### Films that contain gallium: minimum direct gap and ionisation energy

Below are 12 films that contain gallium. For each, the table gives minimum direct gap and ionisation energy, calculated with PBE in CP2K. Structure relaxation was done separately, with PBEsol.

| crystal | crystal structure | film | minimum direct gap (eV) | ionisation energy (eV) |
|---|---|---|---|---|
| GaPO4(100) | I-4 | 7.4 Å | 3.2 | 8.55 |
| AlGaO3(100) | C2/m | 17.5 Å | 3.2 | 6.87 |
| LiGaO2(11-20) | R-3m | 7.3 Å | 2.5 | 5.82 |
| ZnGa2S3O(101) | – | 9 Å, O at the surface | 2.3 | 6.48 |
| Al4GaSb2P3(11-20) | R3m | 4.1 Å | 1.8 | 5.63 |
| Al3Ga2P4N(010) | Cm | 7.4 Å | 1.6 | 5.65 |
| GaAlN2(11-20) | R3m | 4.7 Å | 1.5 | 5.37 |
| GaAlSb2(11-20) | P3m1 | 6.5 Å | 0.9 | 4.96 |
| Sr3GaN3(0001) | P6_3/m | 13.4 Å | 0.8 | 3.39 |
| Sc5Al3Ga2N10(11-20) | – | 8 Å, Ga at the surface | 0.8 | 3.72 |
| Ga5As3P2(11-20) | R3m | 5.9 Å | 0.5 | 5.03 |
| Al3Ga2As3P2(11-20) | R3m | 5.9 Å | 0.4 | 5.43 |

Crystals with a larger minimum direct gap mostly have a higher ionisation energy as well. The trend is not strict. One exception is GaAlSb2(11-20) compared with Al3Ga2As3P2(11-20). The minimum direct gap of GaAlSb2(11-20) is larger (0.9 eV against 0.4 eV). Its ionisation energy, 4.96 eV, is still lower than the 5.43 eV of Al3Ga2As3P2(11-20).